Calculated ionisation energy, electron affinity and band gap of 11 films with (001) faces are given below. Method: PBEsol. Program: Quantum ESPRESSO.

| crystal | crystal structure | film | ionisation energy (eV) | electron affinity (eV) | band gap (eV) |
|---|---|---|---|---|---|
| TaAlO4(001) | C2/m | 12.3 Å | 6.891 | 3.015 | 3.877 |
| LiScO2(001) | P4_12_12 | 8.2 Å | 5.075 | 1.634 | 3.441 |
| WPbO4(001) | I4_1/a | 14.9 Å | 7.079 | 4.026 | 3.053 |
| HfGeO4(001) | P2/c | 4.9 Å | 5.781 | 3.149 | 2.633 |
| Bi2O3(001) | Pccn | 8.4 Å | 6.404 | 4.694 | 1.710 |
| ScGaN2(001) | Fd-3m | 4.4 Å | 4.220 | 2.661 | 1.559 |
| Sc2AlN3(001) | Immm | 9.2 Å | 3.352 | 2.494 | 0.858 |
| BaS2(001) | Cmcm | 9.0 Å | 3.653 | 3.078 | 0.575 |
| SrCaPdO3(001) | – | 13 Å, Ca at the surface | 3.662 | 3.203 | 0.459 |
| Si3Ge(001) | P2/m | 20.1 Å, H-capped | 4.294 | 3.851 | 0.443 |
| Os3Te2Se4(001) | – | 9 Å, Te at the surface | 4.605 | 4.404 | 0.201 |

Ionisation energy ranges from 3.352 eV for Sc2AlN3(001) to 7.079 eV for WPbO4(001). In most cases, the larger the band gap, the higher the ionisation energy. One exception: Sc2AlN3(001), with band gap 0.858 eV, has an ionisation energy of 3.352 eV, while Os3Te2Se4(001), with band gap 0.201 eV, has 4.605 eV. So Sc2AlN3(001) has the larger band gap but its ionisation energy is lower.